**Overview of effective hole mass and band gap in crystals that contain tungsten**

This page collects the effective hole mass and band gap of 8 crystals that contain tungsten, as calculated with LDA in SIESTA. The crystal structures were relaxed beforehand with PBE+D3(BJ).

| crystal | structure | hole mass (mₑ) | band gap (eV) |
|---|---|---|---|
| WTeS | Cm | 1.018 | 0.86 |
| W2SeS3 | P2/m | 0.668 | 0.76 |
| WMoO4 | Cm | 0.455 | 0.76 |
| WMoSe3S | Pmn2_1 | 0.825 | 0.75 |
| WMo2Se3S3 | Cm | 0.742 | 0.73 |
| WMo3S8 | Imm2 | 0.665 | 0.73 |
| WMo2SeS5 | P3m1 | 0.743 | 0.69 |
| W3MoSe6S2 | P3m1 | 0.979 | 0.57 |

The effective hole mass is largest for WTeS and smallest for WMoO4, at 1.018 mₑ and 0.455 mₑ respectively. Across these crystals, the band gap and the effective hole mass do not appear to be related in any obvious way. WMoO4 and WMoSe3S have almost the same band gap (0.76 eV and 0.75 eV), but their effective hole mass differs clearly: 0.455 mₑ against 0.825 mₑ.